# Calculated net spin moment per atom, mean nearest-neighbour distance, surface energy and work function of films that contain niobium

For 6 films that contain niobium, the net spin moment per atom, mean nearest-neighbour distance, surface energy and work function were calculated with PBE, using GPAW. The values are given in the table below.

| crystal | crystal structure | film | net moment per atom (μB) | mean nearest-neighbour distance (Å) | surface energy (J/m²) | work function (eV) |
|---|---|---|---|---|---|---|
| NbVO4(100) | Imm2 | 6.0 Å | 0.3 | 1.845 | 0.40 | 4.273 |
| TiNbO4(100) | I-4m2 | 3.9 Å | 0.0 | 1.882 | 0.49 | 3.978 |
| NbMnAs2(10-10) | P-3m1 | 12.4 Å | 0.8 | 2.516 | 1.04 | 4.790 |
| NbMn(010) | Cmmm | 4.5 Å | 0.4 | 2.488 | 1.95 | 4.357 |
| NbMn2Al(110) | Heusler | 8.5 Å | 0.8 | 2.564 | 2.26 | 4.579 |
| NbMnB2(010) | Amm2 | 4.8 Å | 0.6 | 1.988 | 3.34 | 4.229 |

NbMnAs2(10-10) and NbMn(010) have nearly the same mean nearest-neighbour distance (2.516 Å and 2.488 Å), but clearly different values of the net spin moment per atom (0.8 μB and 0.4 μB). As a rule, the crystals with the larger mean nearest-neighbour distance are also those with the larger net spin moment per atom. TiNbO4(100) and NbVO4(100) run against this tendency. Although TiNbO4(100) has the larger mean nearest-neighbour distance (1.882 Å, compared with 1.845 Å for NbVO4(100)), its net spin moment per atom of 0.0 μB is smaller than the 0.3 μB of NbVO4(100).